Calculated defect formation energy and maximum gap near the Fermi level for point defects in crystals that contain aluminium

Calculated values only: defect formation energy and maximum gap near the Fermi level of 11 point defects in crystals that contain aluminium, obtained with GPAW 26.7.0 at the PBE level.

| crystal | crystal structure | defect | defect formation energy (eV) | max. gap near the Fermi level (eV) |
|---|---|---|---|---|
| AlInO3 | C2/m | Al vacancy, cell of 29 atoms | 11.948 | 1.997 |
| InAlN2 | Pmn2_1 | In interstitial, cell of 33 atoms | 7.565 | 0.823 |
| Al7As3P4 | R3m | P vacancy (site 2 of 4), cell of 41 atoms | 4.097 | 0.558 |
| Al4Ga3As7 | R3m | As vacancy (site 7 of 7), cell of 41 atoms | 3.792 | 0.344 |
| AlAuC2N4 | C2/m | N vacancy (site 1 of 2), cell of 23 atoms | 2.377 | 1.807 |
| Al3In2SbAs4 | Cm | Sb-on-Al antisite (site 1 of 3), cell of 30 atoms | 1.952 | 0.275 |
| AlAs | wurtzite | Cu interstitial, cell of 37 atoms | 1.773 | 0.444 |
| ScAlN2 | R-3m | Al-on-Sc antisite, cell of 28 atoms | 1.599 | 1.114 |
| Al3Ga2Sb2As3 | Cm | Al-on-Ga antisite (next to 3 As and 1 Sb), cell of 30 atoms | -0.204 | 0.424 |
| Al3SbAs2 | P3m1 | As-on-Sb antisite (site 2 of 2), cell of 36 atoms | -0.790 | 0.464 |
| ScAl2In3N6 | P3m1 | Al-on-In antisite (site 3 of 3), cell of 36 atoms | -3.017 | 0.904 |

Here the maximum gap near the Fermi level gives no useful hint about the defect formation energy. Between the Sb-on-Al antisite in Al3In2SbAs4 (0.275 eV) and the Al vacancy in AlInO3 (1.997 eV) lies the whole spread of maximum gap near the Fermi level in this table.